The table lists 7 point defects in crystals that contain zirconium with their maximum atomic spin moment and gap between filled and empty levels. All values were calculated with RPBE in SIESTA. Each structure had first been relaxed with a different method, PBE.

```
crystal    crystal structure                                                                 defect  max. spin moment of an atom (μB)  gap between filled and empty levels (eV)
ZrHfSi2O8              I-4m2                                             Bi-doped, cell of 36 atoms                              0.29                                      0.57
ZrO2                    Ccce                       6.25% N, −3.6% biaxial strain in the (110) plane                              0.61                                      0.32
ZrHfO4                 P-4m2                                             Bi-doped, cell of 24 atoms                              0.15                                      0.21
Ba2ZrHfO6             P4/mmm                                              P-doped, cell of 30 atoms                              0.67                                      0.21
ZrTiO4                 I-4m2  Zr vacancy, +1.6% biaxial strain in the (001) plane, cell of 29 atoms                              1.27                                      0.09
Ba2ZrSnO6              Fm-3m                                              N-doped, cell of 40 atoms                              0.75                                      0.00
Ba2ZrTiO6               P4mm                                              N-doped, cell of 40 atoms                              0.70                                      0.00
```

Crystals with a larger maximum atomic spin moment tend to have a smaller gap between filled and empty levels. The rule is not strict. Not every pair follows this. ZrO2 with 6.25% N has a maximum atomic spin moment of 0.61 μB, and Bi-doped ZrHfO4 one of 0.15 μB. The gap between filled and empty levels of ZrO2 with 6.25% N is larger, however, at 0.32 eV compared with 0.21 eV. The maximum atomic spin moment spans a range from 0.15 μB for Bi-doped ZrHfO4 to 1.27 μB for the Zr vacancy in ZrTiO4.